## Crystals that contain copper: calculated net spin moments per atom

The values in the table below are the net spin moments per atom of 11 crystals that contain copper, calculated with PBE+U using VASP. Before these calculations, the structures were relaxed with PBEsol. The mean atomic mass follows from the formula of each crystal and is not one of the calculated results.

```
crystal               net moment per atom (μB)  mean atomic mass (u)
CuPb2H4Cl2O4 (P4mm)                      0.077                    47
CdCuCl4 (I-4)                            0.163                    53
Li4NbCu3O8 (C2/m)                        0.222                    27
Mn3CuF8 (P2/m)                           0.333                    32
Cu2SeSO8 (Amm2)                          0.167                    31
CuPb2H4BrClO4 (P4mm)                     0.077                    51
FeCu2SiTe4 (Fmm2)                        0.000                    90
CoCu2SnS4 (Fmm2)                         0.000                    54
TlCu2Se2O10 (C2/m)                       0.067                    43
CuPb2H4Br2O4 (P4mm)                      0.077                    54
CrCuS2 (R3m)                             0.750                    45
```

The mean atomic mass tends to move opposite to the net spin moment per atom, in the sense that crystals whose net spin moment per atom is larger mostly have a lower mean atomic mass. An example that does not follow the pattern is CdCuCl4, whose net spin moment per atom of 0.163 μB exceeds the 0.067 μB of TlCu2Se2O10, while the mean atomic mass of CdCuCl4 (53 u) is higher than that of TlCu2Se2O10 (43 u).